Here we look at 13 cadmium-doped crystals that contain tellurium. For each one, the substitution energy, distance to the site's neighbours and change in volume per atom were computed with PBEsol, using VASP, and the results are collected in the table.

| crystal | crystal structure | defect | substitution energy (eV) | mean distance to neighbours (Å) | change in volume (%) |
|---|---|---|---|---|---|
| KInTe2 | I4/mcm | Cd-doped, cell of 32 atoms | 0.85 | 2.8553 | -0.641 |
| Ga2HgTe4 | I-4 | Cd-doped, cell of 35 atoms | 0.63 | 2.7881 | 0.379 |
| Zn2TeSe | P3m1 | Cd-doped, cell of 36 atoms | 0.04 | 2.6868 | 1.264 |
| Zn4HgTe5 | I-4 | Cd-doped, cell of 40 atoms | -0.47 | 2.7971 | -0.031 |
| Hg2TeS | P3m1 | Cd-doped, cell of 36 atoms | -0.57 | 2.7044 | -0.103 |
| Sb2Te3 | C2/m | Cd-doped, cell of 30 atoms | -0.42 | 3.0756 | -0.491 |
| CuAgHgGeTe4 | I-4 | Cd-doped, cell of 40 atoms | -0.38 | 2.8306 | -0.003 |
| MgZnTe2 | P-4m2 | Cd-doped, cell of 32 atoms | -0.02 | 2.8108 | 1.264 |
| AlCuTe2 | R-3m | Cd-doped, cell of 28 atoms | -0.40 | 2.9179 | 2.189 |
| InCuTeS | R3m | Cd-doped, cell of 28 atoms | -0.06 | 2.7159 | 2.951 |
| TlMo3Te3 | P6_3/m | Cd-doped, cell of 28 atoms | 0.69 | 3.5062 | -0.444 |
| GeSb2Te4 | R-3m | Cd-doped, cell of 28 atoms | -0.26 | 2.9933 | -0.644 |
| AlCuTeS | I2_12_12_1 | Cd-doped, cell of 32 atoms | 0.93 | 2.6357 | 1.184 |

If you look for a link between distance to the site's neighbours and substitution energy here, you will not find a clear one. The highest substitution energy belongs to Cd-doped AlCuTeS (0.93 eV), the lowest to Cd-doped Hg2TeS (-0.57 eV).

The defects here are neutral, and their energies are for atoms exchanged with the pure elements.